For 17 crystals of space group Imm2, we calculated the mean nearest-neighbour distance, band gap and formation energy. The calculations used r2SCAN and were carried out in the unnamed code.

\begin{tabular}{lrrr}
\hline
crystal & mean nearest-neighbour distance (Å) & band gap (eV) & formation energy (eV/atom) \\
\hline
BaSrHf2O6 & 2.1940 & 4.5 & -3.64 \\
TaNbVWO8 & 1.9537 & 0.0 & -2.59 \\
ZrHfNbN3 & 2.2258 & 0.0 & -1.67 \\
Cu2GeO3 & 1.8224 & 0.0 & -0.97 \\
La2Sc2Ga2InN7 & 2.2121 & 0.8 & -0.91 \\
Al2Ga2InN5 & 1.9456 & 1.9 & -0.88 \\
Ti2RuMoN2 & 2.0745 & 0.0 & -0.87 \\
TiTaVC3 & 2.1378 & 0.0 & -0.80 \\
Al5CoPd3 & 2.5011 & 0.0 & -0.60 \\
Al5SbAs4 & 2.4784 & 1.2 & -0.54 \\
Ga2In3P5 & 2.4242 & 1.3 & -0.42 \\
GaIn4As5 & 2.5691 & 0.2 & -0.40 \\
AlGa2SbAs2 & 2.5033 & 0.9 & -0.38 \\
In5Sb2P3 & 2.6084 & 0.0 & -0.29 \\
Li3CoNi5Ge3 & 2.4095 & 0.0 & -0.28 \\
VIr4W3 & 2.6264 & 0.0 & -0.25 \\
Hg3Te2Se & 2.7372 & 0.0 & -0.21 \\
\hline
\end{tabular}

The mean nearest-neighbour distance and the formation energy mostly move together. A larger mean nearest-neighbour distance usually comes with a higher formation energy. The tendency does not hold for BaSrHf2O6 and Al2Ga2InN5. Of the two, BaSrHf2O6 has the larger mean nearest-neighbour distance, at 2.1940 Å compared with 1.9456 Å. But its formation energy of -3.64 eV/atom is lower than the -0.88 eV/atom of Al2Ga2InN5.